## Mean nearest-neighbour distance, density and formation energy across crystals of space group Imm2

Below are 8 crystals of space group Imm2. The mean nearest-neighbour distance, density and formation energy in the table come from MACE-MPA-0 calculations run in MACE. The mean atomic mass is not a calculated result. It follows directly from the chemical formula.

```
crystal    mean atomic mass (u)  mean nearest-neighbour distance (Å)  density (g/cm³)  formation energy (eV/atom)
Hf2SiGeO8                    49                                1.875            7.545                     −2.8755
Ca3MgCdO5                    34                                2.308            4.262                     −2.6104
SrCaCu3O5                    40                                2.065            5.436                     −1.5917
Cd4HgTe5                    129                                2.877            5.804                     −0.4314
GaIn2As3                     87                                2.563            5.232                     −0.2687
Mg3Sc                        29                                3.183            2.090                      0.0113
SiGeSn                       73                                2.494            4.744                      0.0887
Ge2SnC3                      50                                2.015            6.228                      0.5119
```

The extremes of the density are Hf2SiGeO8 at 7.545 g/cm³ and Mg3Sc at 2.090 g/cm³. The mean nearest-neighbour distance and the density tend to move in opposite directions in this table. Compare Cd4HgTe5 with Ca3MgCdO5: at 2.877 Å against 2.308 Å, the mean nearest-neighbour distance of Cd4HgTe5 is larger, while its density of 5.804 g/cm³ is higher than the 4.262 g/cm³ of Ca3MgCdO5. The mean density is 6.172 g/cm³ among the 3 crystals that contain germanium and 4.565 g/cm³ among the others.